## Crystals of space group R3m: elastic constant C44, mean nearest-neighbour distance and elastic constant C11

This log entry collects the elastic constant C44, mean nearest-neighbour distance and elastic constant C11 of 12 crystals of space group R3m, calculated at the PET-OMAD-S level in UPET 0.3.1.

```
crystal,C44 (GPa),mean nearest-neighbour distance (Å),C11 (GPa)
Pb4Te2SeS,8.24,2.92,43
Ga2In2Bi2SbAs,16.71,2.69,67
SnPbTeSe,37.49,3.05,70
Ge4Te3Se,40.14,2.72,82
Mg3BeSeS3,12.31,2.33,82
Al2B2Sb3As,25.39,2.37,97
MgZn3HgS5,21.05,2.35,103
Li4Au2GePb,20.24,2.64,109
Si3Sn,30.28,2.43,120
Ta3Nb2C5,81.84,2.11,259
Si3Sn2C5,95.05,1.95,340
ZrSi4GeN8,171.60,1.87,526
```

The largest mean nearest-neighbour distance in the table belongs to SnPbTeSe (3.05 Å), the smallest mean nearest-neighbour distance to ZrSi4GeN8 (1.87 Å). On the whole, mean nearest-neighbour distance and elastic constant C11 move in opposite directions. Where the mean nearest-neighbour distance is larger, the elastic constant C11 is mostly lower. An exception is Li4Au2GePb against Mg3BeSeS3. Its mean nearest-neighbour distance is larger (2.64 Å against 2.33 Å), yet its elastic constant C11 is higher (109 GPa against 82 GPa).